### Poisson's ratio and longitudinal speed of sound of crystals of space group P-3m1 that contain oxygen

The table below lists the Poisson's ratio and longitudinal speed of sound of 15 crystals of space group P-3m1 that contain oxygen, calculated with rigid-ion Morse in LAMMPS 22 Jul 2025.

\begin{tabular}{lrr}
\hline
crystal & Poisson's ratio & longitudinal speed of sound (km/s) \\
\hline
MgNiO2 & 0.25 & 7.974 \\
Ba3ZrSn2O9 & 0.25 & 6.478 \\
Ba3Zr2SnO9 & 0.26 & 6.791 \\
BaSr2TiSn2O9 & 0.26 & 6.694 \\
BaSr2Zr3O9 & 0.26 & 7.536 \\
Ba2SrTi3O9 & 0.27 & 7.044 \\
Sr2CaO3 & 0.27 & 5.742 \\
BaSr2ZrTi2O9 & 0.27 & 7.275 \\
BaSrO2 & 0.29 & 4.306 \\
Mg2GeO4 & 0.31 & 6.684 \\
Mg3ZnSi2O8 & 0.32 & 7.001 \\
Ca2ZnO3 & 0.32 & 6.777 \\
Zr2GeO6 & 0.32 & 8.442 \\
TiSiO4 & 0.35 & 8.926 \\
SnSiO4 & 0.37 & 6.985 \\
\hline
\end{tabular}

When Poisson's ratio is compared with longitudinal speed of sound, no clear pattern is found for these crystals.